The mean nearest-neighbour distance, band gap, elastic constant C12 and elastic constant C11 given here for 8 crystals with the zinc-blende structure are results of PW91 calculations carried out with SIESTA.

| crystal | mean nearest-neighbour distance (Å) | band gap (eV) | C12 (GPa) | C11 (GPa) |
|---|---|---|---|---|
| GeSn | 2.7060 | 0.0 | 29.95 | 71.68 |
| HgTe | 2.8750 | 0.0 | 38.34 | 51.38 |
| InAs | 2.6852 | 0.0 | 38.47 | 71.23 |
| SiGe | 2.4443 | 0.7 | 44.60 | 127.61 |
| CdS | 2.5530 | 1.2 | 49.15 | 68.50 |
| TaGe | 2.5326 | 0.0 | 91.17 | 102.27 |
| CdO | 2.2270 | 0.0 | 92.78 | 111.06 |
| ZnO | 1.9987 | 0.8 | 113.55 | 136.09 |

Crystals with a higher elastic constant C12 tend to have a smaller mean nearest-neighbour distance. HgTe does not follow this tendency. Compared with GeSn, it has the higher elastic constant C12 (38.34 GPa against 29.95 GPa), but the larger mean nearest-neighbour distance (2.8750 Å against 2.7060 Å). The mean nearest-neighbour distance ranges from 1.9987 Å for ZnO to 2.8750 Å for HgTe.

Calculations with PW91 usually underestimate band gaps compared with measurement.